The following table contains calculated density, volume per atom and density of states near the Fermi level for 11 crystals of space group R-3m. The calculations were done with r2SCAN in the unnamed plane-wave code.

```
crystal,density (g/cm³),volume per atom (Å³),DOS within 0.2 eV of the Fermi level (states/eV per atom)
KDyTe2,5.281,35.91,1.18
Pt,21.081,15.37,1.68
AgPd,11.155,15.95,0.45
PdPt,16.625,15.06,1.80
In,7.246,26.31,0.50
CuPd,10.557,13.37,0.44
CoAg,9.642,14.36,0.51
Pt4B,18.602,14.12,0.60
Hf2Ti2C3N,9.349,11.16,0.22
ZnBe6Ni,4.171,8.86,0.18
ZrTiC2,5.828,11.62,0.13
```

Of the crystals in the table, KDyTe2 has the largest volume per atom (35.91 Å³) and ZnBe6Ni the smallest (8.86 Å³). The volume per atom and the density of states near the Fermi level mostly rise together in this table: a larger volume per atom usually goes with a higher density of states near the Fermi level. For AgPd and Pt4B, the trend is reversed: AgPd has the larger volume per atom of the two (15.95 Å³ and 14.12 Å³), but the density of states near the Fermi level of AgPd (0.45 states/eV per atom) is lower than that of Pt4B (0.60 states/eV per atom).